Below are 13 crystals of space group Pmn2_1. The columns give their degree of spin polarisation near the Fermi level, density of states near the Fermi level and maximum atomic spin moment. These values come from PBEsol calculations in VASP 6.6.1.

```
crystal  degree of spin polarisation (%)  DOS within 0.2 eV of the Fermi level (states/eV per atom)  max. spin moment of an atom (μB)
FeCuSi2                            17.16                                                      0.325                              0.94
HfMnSi2                            51.64                                                      0.394                              1.11
FeHO2                              99.67                                                      0.459                              0.92
MnCoSeC                            25.85                                                      0.470                              2.03
Mn2SiB                             51.01                                                      0.547                              1.77
MnCoTeC                            11.95                                                      0.557                              2.30
VSeO                               65.44                                                      0.558                              1.28
MnFeP2                             49.97                                                      0.627                              0.74
VNiAs2                             27.04                                                      0.680                              0.71
FeRuCS                             10.64                                                      0.691                              0.66
FeBiBr                             48.49                                                      0.720                              2.24
VFeAs2                              2.01                                                      0.797                              1.76
Fe2SiGe                            52.23                                                      0.830                              1.40
```

No clear link between the maximum atomic spin moment and the degree of spin polarisation near the Fermi level appears in this table.